# Calculated densities of states near the Fermi level for crystals that contain sulfur

We take 14 crystals that contain sulfur and compare their densities of states near the Fermi level, calculated with PBEsol using FLEUR. Structure relaxation was done first, with PBE+D3(BJ), and the values here build on those structures. The mean atomic mass column comes from the formula alone, not from the calculations.

| crystal | structure | mean atomic mass (u) | DOS within 0.2 eV of the Fermi level (states/eV per atom) |
|---|---|---|---|
| ReTeS | P6_3mc | 115 | 0.77 |
| Re2Se3S | P3m1 | 107 | 0.72 |
| Re2SeS3 | P3m1 | 91 | 0.77 |
| SnSeS | P6_3mc | 77 | 0.39 |
| BiSbS4 | P-6m2 | 76 | 0.63 |
| HfSnS4 | C2/m | 71 | 0.09 |
| TiTeS | P-6m2 | 69 | 0.81 |
| ReMoS4 | Cm | 68 | 0.43 |
| NbSeS | P-3m1 | 68 | 0.88 |
| ZrReS4 | P-6m2 | 68 | 0.58 |
| NbSnS4 | P2/m | 57 | 0.44 |
| NbS2 | P6_3/mmc | 52 | 0.85 |
| NbAsS4 | P-6m2 | 49 | 0.66 |
| LiMo3S6 | P-3m1 | 49 | 0.55 |

Sorting by mean atomic mass does not put the density of states near the Fermi level in any recognisable order.